# Computed lattice parameter a and minimum optical phonon frequency of crystals of space group I4/m that contain oxygen

Each row of the table is one of 9 crystals of space group I4/m that contain oxygen. The columns hold lattice parameter a and minimum optical phonon frequency, and these were computed in the unnamed plane-wave code with PBE.

| crystal | a (Å) | min. optical phonon at Γ (cm⁻¹) |
|---|---|---|
| Zr4HfO10 | 8.083 | 102.26 |
| Ba2CaMoO6 | 5.952 | 23.48 |
| Sr2ZrSnO6 | 5.784 | -82.39 |
| Sr2RuSnO6 | 5.671 | -64.76 |
| MgCd2WO6 | 5.565 | -167.99 |
| Ca2ZrTiO6 | 5.553 | -141.19 |
| MgZn2WO6 | 5.521 | -256.31 |
| La2AlRuO6 | 5.489 | -105.27 |
| Mg2ZrTiO6 | 5.474 | -262.80 |

The minimum optical phonon frequency is highest for Zr4HfO10 (102.26 cm⁻¹) and lowest for Mg2ZrTiO6 (-262.80 cm⁻¹). Most crystals with a larger lattice parameter a also have a higher minimum optical phonon frequency. This is a tendency, not a strict rule.

The tendency does not hold everywhere. Take MgCd2WO6 and La2AlRuO6. The lattice parameter a of MgCd2WO6 is 5.565 Å and that of La2AlRuO6 is 5.489 Å, so MgCd2WO6 has the larger lattice parameter a. Even so, the minimum optical phonon frequency of MgCd2WO6 is lower than that of La2AlRuO6, -167.99 cm⁻¹ compared with -105.27 cm⁻¹. Although MgZn2WO6 and La2AlRuO6 agree closely in lattice parameter a (5.521 Å against 5.489 Å), they differ clearly in minimum optical phonon frequency. The values are -256.31 cm⁻¹ and -105.27 cm⁻¹. The table lists imaginary frequencies as negative numbers. Where such a number appears, the structure is not stable in its present form. Calculations of this kind do not show whether all of these crystals can be made. Some of them exist only on paper.